Table of band gaps for crystals of space group P3m1 that contain nitrogen

For 7 crystals of space group P3m1 that contain nitrogen, we calculated the band gaps with rVV10 in VASP, and the results are gathered in the table below. The crystal structures were not relaxed with the same method. That step had already been done with r2SCAN. The mean atomic mass is simply worked out from the formula, so it is not a result of the calculations.

| crystal | mean atomic mass (u) | band gap (eV) |
|---|---|---|
| ZrTaWN3 | 83.01 | 0.0 |
| Ga4AsN3 | 49.48 | 0.0 |
| TiCdN2 | 47.07 | 0.6 |
| TiZnN2 | 35.32 | 1.1 |
| TiCoN2 | 33.70 | 0.0 |
| CaTiN2 | 28.99 | 1.6 |
| MgTiN2 | 25.05 | 1.5 |

Crystals with a larger band gap mostly have a lower mean atomic mass, although this is a tendency rather than a strict rule. An exception appears with TiCdN2 and TiCoN2. The mean atomic mass of TiCdN2 is higher (47.07 u, against 33.70 u for TiCoN2), even though TiCdN2 has the larger band gap (0.6 eV, against 0.0 eV).